## Mean nearest-neighbour distance, ionisation energy and band gap in a set of films with (110) faces

Here we have 8 films with (110) faces, and for each of them the mean nearest-neighbour distance, ionisation energy and band gap as calculated with PBEsol. The calculations were run in Quantum ESPRESSO.

| crystal | crystal structure | film | mean nearest-neighbour distance (Å) | ionisation energy (eV) | band gap (eV) |
|---|---|---|---|---|---|
| InSb(110) | – | 9 Å, Sb at the surface | 2.8095 | 4.56 | 0.7 |
| AlAs(110) | – | 14 Å, As at the surface | 2.4449 | 5.34 | 0.7 |
| CaC2(110) | I4/mmm | 10.8 Å | 1.6881 | 4.92 | 1.2 |
| Al2AsP(110) | Pmn2_1 | 13.6 Å | 2.3632 | 5.50 | 1.5 |
| Sc2Al5N7(110) | – | 11 Å, Sc at the surface | 1.9044 | 3.48 | 1.6 |
| ZnS(110) | zinc blende | 15.1 Å | 2.2888 | 6.04 | 2.3 |
| ZrTiO4(110) | Pmc2_1 | 10.7 Å | 1.8759 | 7.37 | 3.2 |
| HfSiO4(110) | I4_1/amd | 11.6 Å | 1.7161 | 7.93 | 4.6 |

As a rule, though not a strict one, the crystals with a higher ionisation energy are also those with a larger band gap. The tendency does not always hold. For AlAs(110) the ionisation energy is 5.34 eV, for Sc2Al5N7(110) it is 3.48 eV. The band gap of AlAs(110) is 0.7 eV, which is smaller than the 1.6 eV of Sc2Al5N7(110).